All maximum zone-centre phonon frequency without LO shift and density values for the 15 crystals that contain nitrogen below were calculated in MACE 0.3.16 at the MACE-MPA-0 level.

\begin{tabular}{lrrr}
\hline
crystal & structure & max. phonon at Γ, no LO shift (cm⁻¹) & density (g/cm³) \\
\hline
Hf3Ge3N8 & R-3m & 731.00 & 8.65 \\
TiNb4CN4 & P3m1 & 548.50 & 7.45 \\
ZrHfN2 & C2/m & 477.24 & 10.34 \\
Si2PN3 & P2\_1 & 569.05 & 3.16 \\
TaRuN2 & P-6 & 468.07 & 11.87 \\
TiNb2N3 & I4/mmm & 511.18 & 7.28 \\
YSc2InN4 & Pmmm & 587.69 & 5.72 \\
Ta2WN3 & P-6 & 454.51 & 15.04 \\
Nb2WCN2 & P3m1 & 503.66 & 10.56 \\
ZrTi2NbN4 & P4mm & 569.98 & 6.50 \\
YSc2GaN4 & I4/mmm & 504.57 & 5.30 \\
Ti5NbC2N2 & C2 & 611.03 & 5.43 \\
RbCaScN2 & P-4m2 & 498.70 & 2.76 \\
Al4SbAsN2 & P3m1 & 612.78 & 4.12 \\
Sr4Ga2PN & Amm2 & 328.61 & 3.90 \\
\hline
\end{tabular}

Of all the crystals in the table, Hf3Ge3N8 shows the highest maximum zone-centre phonon frequency without LO shift (731.00 cm⁻¹) and Sr4Ga2PN the lowest (328.61 cm⁻¹). Across these entries, the maximum zone-centre phonon frequency without LO shift does not follow the density in any recognizable way.